### Elastic constant C44 and formation energy of crystals that contain cobalt

Logged here are 14 crystals that contain cobalt with their elastic constant C44 and formation energy, computed at the PET-OMat-S level using UPET 0.3.1.

```
crystal      structure  C44 (GPa)  formation energy (eV/atom)
TaNbCo9W           R3m      105.8                      -0.170
ZnFeCo2         P4/mmm      116.4                      -0.052
Fe4CoPt5        P4/mmm      181.3                      -0.204
FeCoNi6          Fm-3m      131.1                      -0.035
CoNi3           P4/mmm      132.6                       0.095
MgCo4S6            R-3       56.9                      -0.465
Ti4Co4NiRu      P4/mmm       74.4                      -0.382
Ta2NbCo8Mo        P3m1       79.8                      -0.143
FeCoPt2          F-43m       51.8                       0.028
CoPtSi4         P4/mmm       45.6                      -0.461
Mg5Co9P7           P-6       72.3                      -0.581
Ta2CoNiSi2         R3m       94.5                      -0.498
AlCo         CsCl type      140.2                      -0.608
Nb4Co4SiGe3      P-43m       88.9                      -0.519
```

As far as this table goes, knowing the elastic constant C44 of a crystal tells one little about its formation energy. The highest elastic constant C44 in the table belongs to Fe4CoPt5 (181.3 GPa), and the lowest to CoPtSi4 (45.6 GPa).

A caution: some of these crystals exist only on paper, and calculations like these cannot show whether they can be made.